# Computed degree of spin polarisation near the Fermi level, volume per atom, maximum atomic spin moment and density for crystals that contain copper

For 6 crystals that contain copper, the degree of spin polarisation near the Fermi level, volume per atom, maximum atomic spin moment and density were calculated with optB86b-vdW using VASP and are given below.

| crystal | structure | degree of spin polarisation (%) | volume per atom (Å³) | max. spin moment of an atom (μB) | density (g/cm³) |
|---|---|---|---|---|---|
| KVCu3S4 | P-43m | 100.0 | 21.20 | 0.9 | 3.6 |
| KMnCu3S4 | P-43m | 100.0 | 20.90 | 2.7 | 3.6 |
| CoCu | WC type | 67.5 | 11.17 | 1.6 | 9.1 |
| MnCuSb | half-Heusler | 33.8 | 18.29 | 3.9 | 7.3 |
| TiCu7 | Fm-3m | 53.5 | 12.38 | 0.5 | 8.3 |
| CrFeNiCu | P4mm | 22.5 | 11.14 | 2.3 | 8.6 |

In general, the volume per atom is larger where the degree of spin polarisation near the Fermi level is higher. CoCu does not follow this tendency: its degree of spin polarisation near the Fermi level is higher than that of MnCuSb (67.5 % compared with 33.8 %), yet its volume per atom is smaller (11.17 Å³ compared with 18.29 Å³).